## Crystals that contain boron: maximum atomic spin moments

Here are 17 crystals that contain boron. Their maximum atomic spin moments were calculated with PBE in FLEUR MaX-R8.1. The structures were relaxed with PBEsol beforehand. The mean atomic mass column is taken from the formula, not calculated.

| crystal | max. spin moment of an atom (μB) | mean atomic mass (u) |
|---|---|---|
| MnFe2PtB2 (Cmm2) | 2.1 | 64 |
| CeB6 (Pm-3m) | 0.5 | 29 |
| Co2B (I4/mcm) | 1.0 | 43 |
| FeCo2NiB2 (Cm) | 1.9 | 42 |
| MnCoB (Cm) | 1.5 | 42 |
| FeCo2B (Pnma) | 2.3 | 46 |
| MnFeB8 (P2/m) | 0.5 | 20 |
| Co2PdB (Pnma) | 1.3 | 59 |
| Al2FeB6 (C2/m) | 2.0 | 19 |
| Fe7NiB4 (Cmm2) | 1.9 | 41 |
| FeWMoB2 (Cmmm) | 1.6 | 71 |
| FePtB2 (Imma) | 0.8 | 68 |
| Mn4FeNiB4 (C2/m) | 1.8 | 38 |
| FeNiB2 (Amm2) | 1.0 | 34 |
| MnFeB2 (Pmc2_1) | 1.8 | 33 |
| Fe2B (I4/mcm) | 1.8 | 41 |
| MnCo2NiB2 (Cm) | 1.9 | 42 |

Sorting by the mean atomic mass does not sort the maximum atomic spin moment in any clear way.

Keep in mind that this type of calculation doesn't establish that every crystal listed can be made. Some are hypothetical.